Calculated mean nearest-neighbour distance, formation energy, Fermi velocity and density for crystals that contain silicon

Below you'll find mean nearest-neighbour distance, formation energy, Fermi velocity and density of 8 crystals that contain silicon, as calculated with LDA in SIESTA.

| crystal | mean nearest-neighbour distance (Å) | formation energy (eV/atom) | mean Fermi velocity (×10⁵ m/s) | density (g/cm³) |
|---|---|---|---|---|
| SiGe (NiAs type) | 2.5983 | 0.29 | 11.80 | 4.769 |
| SiSbI (P3m1) | 2.7813 | -0.05 | 6.09 | 5.581 |
| TiNbSiC (R3m) | 2.2598 | -0.68 | 4.05 | 5.716 |
| MnSi (NiAs type) | 2.3415 | -0.43 | 2.99 | 6.268 |
| Zr2SiGe (Pmmm) | 2.7203 | -0.67 | 3.94 | 6.580 |
| NiSi (P4/mmm) | 2.4326 | -0.40 | 4.91 | 6.700 |
| TaNiSi (half-Heusler) | 2.4113 | -0.40 | 3.86 | 10.297 |
| Hf2SiO (R-3m) | 2.3640 | -1.52 | 3.69 | 11.460 |

By and large, the formation energy is higher for crystals whose Fermi velocity is higher. TiNbSiC goes against this: its Fermi velocity is higher than that of MnSi (4.05 ×10⁵ m/s against 2.99 ×10⁵ m/s), yet its formation energy is lower, -0.68 eV/atom against -0.43 eV/atom. SiGe has the highest formation energy here (0.29 eV/atom), and Hf2SiO the lowest (-1.52 eV/atom).